The table lists maximum atomic spin moments for 10 crystals that contain tungsten, calculated with PBEsol in Quantum ESPRESSO. Only the mean atomic mass is not computed here. It is derived from the formula.

```
crystal    structure  max. spin moment of an atom (μB)  mean atomic mass (u)
Hf2VMn4W        R-3m                              0.19                101.44
CoNiW2        P4/mmm                              0.27                121.33
AlCo2W       Heusler                              0.86                 82.17
CrWSe6        P4/nmm                              1.09                 88.71
CoW        CsCl type                              1.28                121.39
Ca2NiWO6       Fm-3m                              1.58                 41.87
BaNiWSnO6      F-43m                              1.59                 59.46
Nb2Cr3WN6       Cmmm                              2.13                 50.81
FeWO4           P2/c                              3.36                 50.61
MnWO4           P2/c                              3.91                 50.46
```

The maximum atomic spin moment tends to fall as the mean atomic mass rises, with some exceptions. Not every pair follows this. For CoW the mean atomic mass is 121.39 u, for Hf2VMn4W it is 101.44 u, yet the maximum atomic spin moment of CoW, at 1.28 μB, is larger than the 0.19 μB of Hf2VMn4W. The maximum atomic spin moment ranges from 0.19 μB for Hf2VMn4W to 3.91 μB for MnWO4. The mean atomic mass of Nb2Cr3WN6 is 50.81 u, that of MnWO4 is 50.46 u, nearly the same. The maximum atomic spin moment is 2.13 μB for Nb2Cr3WN6 but 3.91 μB for MnWO4. Crystals that contain oxygen, 4 in all, show a mean maximum atomic spin moment of 2.61 μB. For the others the mean is 0.97 μB.